The table below lists the mean nearest-neighbour distance and surface energy of 7 films with (110) faces that contain sulfur. All values were calculated with Stillinger-Weber in LAMMPS 22 Jul 2025.

```json
[
  {"crystal": "Zn2CdS3(110)", "crystal structure": "Cmc2_1", "film": "5.8 Å", "mean nearest-neighbour distance (Å)": 2.377, "surface energy (J/m²)": 1.061},
  {"crystal": "Cd2SeS(110)", "crystal structure": "I-42d", "film": "8.4 Å", "mean nearest-neighbour distance (Å)": 2.552, "surface energy (J/m²)": 0.846},
  {"crystal": "ZnS(110)", "crystal structure": "zinc blende", "film": "9.5 Å", "mean nearest-neighbour distance (Å)": 2.340, "surface energy (J/m²)": 1.192},
  {"crystal": "CdS(110)", "crystal structure": "zinc blende", "film": "12.6 Å", "mean nearest-neighbour distance (Å)": 2.527, "surface energy (J/m²)": 0.919},
  {"crystal": "HgS(110)", "crystal structure": "zinc blende", "film": "14.6 Å", "mean nearest-neighbour distance (Å)": 2.537, "surface energy (J/m²)": 0.662},
  {"crystal": "Cd3SeS2(110)", "crystal structure": "Cmc2_1", "film": "18.8 Å", "mean nearest-neighbour distance (Å)": 2.544, "surface energy (J/m²)": 0.856},
  {"crystal": "CdZnS2(110)", "crystal structure": "I-42d", "film": "7.9 Å", "mean nearest-neighbour distance (Å)": 2.396, "surface energy (J/m²)": 1.032}
]
```

The mean nearest-neighbour distance and the surface energy tend to run in opposite directions here. Where the mean nearest-neighbour distance is larger, the surface energy is mostly lower. Cd2SeS(110) and HgS(110) show an exception. The mean nearest-neighbour distance is larger for Cd2SeS(110) (2.552 Å, against 2.537 Å for HgS(110)), yet the surface energy of Cd2SeS(110) is higher: 0.846 J/m² against 0.662 J/m².

Among these crystals the surface energy is highest for ZnS(110) and lowest for HgS(110), with values of 1.192 J/m² and 0.662 J/m². A mean surface energy of 1.095 J/m² is found for the 3 crystals that contain zinc, against 0.821 J/m² for all other crystals in the table.